# A table of Fermi velocity and mean nearest-neighbour distance for crystals of space group I4/mmm

For each of 7 crystals of space group I4/mmm, we calculated the Fermi velocity and mean nearest-neighbour distance with LDA, using CP2K 2026.2, and the results are collected in the table below.

| crystal | mean Fermi velocity (×10⁵ m/s) | mean nearest-neighbour distance (Å) |
|---|---|---|
| VNi3 | 2.809 | 2.436 |
| Cr2Tl | 3.088 | 2.515 |
| TiGe2 | 4.582 | 2.723 |
| Cu3Ge | 8.770 | 2.563 |
| Cu3Si | 9.137 | 2.517 |
| Cu3Sn | 10.061 | 2.663 |
| Ge2Sn | 12.425 | 2.874 |

Of all the crystals in the table, Ge2Sn has the largest mean nearest-neighbour distance, at 2.874 Å, and VNi3 the smallest mean nearest-neighbour distance, at 2.436 Å. Crystals with a higher Fermi velocity tend to have a larger mean nearest-neighbour distance as well, although the trend is not strict. Look at Cu3Si and TiGe2 to see that the rule is not strict: Cu3Si has a higher Fermi velocity (9.137 ×10⁵ m/s against 4.582 ×10⁵ m/s), but a smaller mean nearest-neighbour distance (2.517 Å against 2.723 Å). For Cu3Si 2.517 Å, Cu3Ge 2.563 Å, Cu3Sn 2.663 Å, where one element is replaced by the next one down the same group, the mean nearest-neighbour distance goes up at each step.